Calculated outward shift of the neighbours and maximum shift of a host atom of point defects in crystals that contain scandium

The table below lists the outward shift of the neighbours and maximum shift of a host atom of 11 point defects in crystals that contain scandium, calculated with PET-OMat-S in UPET.

| crystal | crystal structure | defect | mean outward shift of neighbours (Å) | max. shift of a host atom (Å) |
|---|---|---|---|---|
| ScIr2 | cubic Laves | Ir vacancy, cell of 23 atoms | -0.021 | 0.04 |
| MgSc | R-3m | Mg vacancy, cell of 31 atoms | -0.021 | 0.04 |
| ScGaN2 | R-3m | Sc-on-Ga antisite, cell of 28 atoms | 0.032 | 0.04 |
| ScInN2 | R-3m | N vacancy (next to 6 Sc), cell of 31 atoms | 0.062 | 0.06 |
| YScAlN3 | Cm | Sc-on-Y antisite (site 2 of 2), cell of 24 atoms | -0.064 | 0.08 |
| Sc3In | Cu3Au type | Sc vacancy, cell of 31 atoms | -0.036 | 0.08 |
| Sc2AlInN4 | P3m1 | Sc-on-Al antisite, cell of 32 atoms | 0.111 | 0.14 |
| YScN2 | P3m1 | N vacancy (site 1 of 6), cell of 35 atoms | 0.115 | 0.15 |
| ScTlS2 | P6_3/mmc | S vacancy, +1% biaxial strain in the (0001) plane, cell of 31 atoms | 0.116 | 0.15 |
| ScAlTeC | R3m | Al vacancy, cell of 27 atoms | 0.528 | 0.53 |
| ScInCS | P3m1 | In vacancy, cell of 35 atoms | 1.020 | 1.05 |

In general, a larger maximum shift of a host atom goes with a larger outward shift of the neighbours, although the trend is not strict. The comparison of the Sc-on-Y antisite in YScAlN3 with the Sc-on-Ga antisite in ScGaN2 departs from the trend: the maximum shift of a host atom is 0.08 Å for the Sc-on-Y antisite in YScAlN3 and 0.04 Å for the Sc-on-Ga antisite in ScGaN2, but the outward shift of the neighbours is -0.064 Å and 0.032 Å, so the Sc-on-Y antisite in YScAlN3 has the smaller value.